## Computed density of states near the Fermi level, maximum shift of a host atom, defect formation energy and outward shift of the neighbours: niobium vacancies in crystals that contain nitrogen

Each row of the table below is one of 14 niobium vacancies in crystals that contain nitrogen. The columns give the density of states near the Fermi level, maximum shift of a host atom, defect formation energy and outward shift of the neighbours, which we calculated with PBEsol in the unnamed plane-wave code.

| crystal | crystal structure | defect | DOS within 0.4 eV of the Fermi level (states/eV per atom) | max. shift of a host atom (Å) | defect formation energy (eV) | mean outward shift of neighbours (Å) |
|---|---|---|---|---|---|---|
| Nb4WCN4 | P3m1 | Nb vacancy (site 2 of 4), cell of 39 atoms | 0.18 | 0.219 | 4.148 | 0.1 |
| Ta2NbN3 | P3 | Nb vacancy (6-fold site), cell of 35 atoms | 0.20 | 0.102 | 4.158 | 0.1 |
| TaNb4N5 | P-6m2 | Nb vacancy (site 1 of 2), cell of 39 atoms | 0.23 | 0.155 | 3.967 | 0.1 |
| NbVN2 | P-6 | Nb vacancy (site 1 of 3), cell of 35 atoms | 0.24 | 0.171 | 2.873 | 0.1 |
| Ta3Nb4VN8 | Cm | Nb vacancy (site 3 of 4), cell of 31 atoms | 0.25 | 0.144 | 3.687 | 0.1 |
| TaNb3VN5 | P3m1 | Nb vacancy (site 1 of 3), cell of 39 atoms | 0.25 | 0.151 | 3.926 | 0.1 |
| TaNb3N4 | Imm2 | Nb vacancy (site 1 of 2), cell of 31 atoms | 0.28 | 0.072 | 2.376 | 0.0 |
| HfTaNb4N6 | Amm2 | Nb vacancy (site 2 of 4), cell of 23 atoms | 0.28 | 0.094 | 1.857 | 0.1 |
| Hf3Nb5N8 | Pmm2 | Nb vacancy (site 3 of 4), cell of 31 atoms | 0.29 | 0.097 | 2.135 | 0.1 |
| ZrHf2NbN4 | Cmmm | Nb vacancy, cell of 31 atoms | 0.29 | 0.088 | 1.517 | 0.1 |
| Ti3Nb2CN4 | Cm | Nb vacancy (next to 2 C and 4 N), cell of 29 atoms | 0.33 | 0.123 | 2.765 | 0.0 |
| Zr2Nb3SiCN3 | Cm | Nb vacancy (5-fold site), cell of 29 atoms | 0.37 | 0.339 | 1.707 | 0.1 |
| Nb4CN2 | I-4m2 | Nb vacancy (5-fold site), cell of 34 atoms | 0.45 | 0.066 | 3.416 | 0.0 |
| NbMoN2 | P-6m2 | Nb vacancy, cell of 47 atoms | 0.46 | 0.074 | 0.690 | 0.1 |

When we sorted the crystals by density of states near the Fermi level, the defect formation energy mostly went the other way: where the density of states near the Fermi level was higher, the defect formation energy was usually lower. Not all crystals followed this. Compared with the Nb vacancy in HfTaNb4N6, the Nb vacancy in Nb4CN2 had a higher density of states near the Fermi level, 0.45 states/eV per atom against 0.28 states/eV per atom, and still a higher defect formation energy, 3.416 eV against 1.857 eV. The defect energies were for neutral defects, with atoms exchanged with the pure elements.